**Calculated band gap, elastic constant C11 and elastic constant C12 of crystals that contain lead**

Listed: band gap, elastic constant C11 and elastic constant C12 of 11 crystals that contain lead. All values were calculated with PBE in GPAW 26.7.0.

| crystal | band gap (eV) | C11 (GPa) | C12 (GPa) |
|---|---|---|---|
| MoPbO3 (cubic perovskite) | 0.0 | 292.1 | 133 |
| Ba2TiPbO6 (P4mm) | 0.9 | 233.9 | 71 |
| La2TiPbO6 (R-3) | 2.2 | 196.6 | 94 |
| YPbPS (P4/mmm) | 0.0 | 130.7 | 64 |
| Au2Pb (cubic Laves) | 0.0 | 109.9 | 74 |
| Pb2TeSe (R-3m) | 0.6 | 75.1 | 21 |
| SiPb (zinc blende) | 0.0 | 65.1 | 30 |
| PbS (wurtzite) | 1.4 | 52.6 | 54 |
| Li2CdPb (Heusler) | 0.0 | 41.8 | 29 |
| Li2TlPb (Heusler) | 0.0 | 38.9 | 26 |
| CsPbI3 (cubic perovskite) | 1.4 | 35.2 | 5 |

A higher elastic constant C11 tends to go with a higher elastic constant C12, though not in every case. Against the tendency, the elastic constant C12 of Pb2TeSe is lower than that of PbS (21 GPa against 54 GPa), although Pb2TeSe has the higher elastic constant C11 (75.1 GPa against 52.6 GPa). Averaged over the 3 crystals that contain oxygen, the elastic constant C12 is 99 GPa. Over the remaining crystals it is 38 GPa.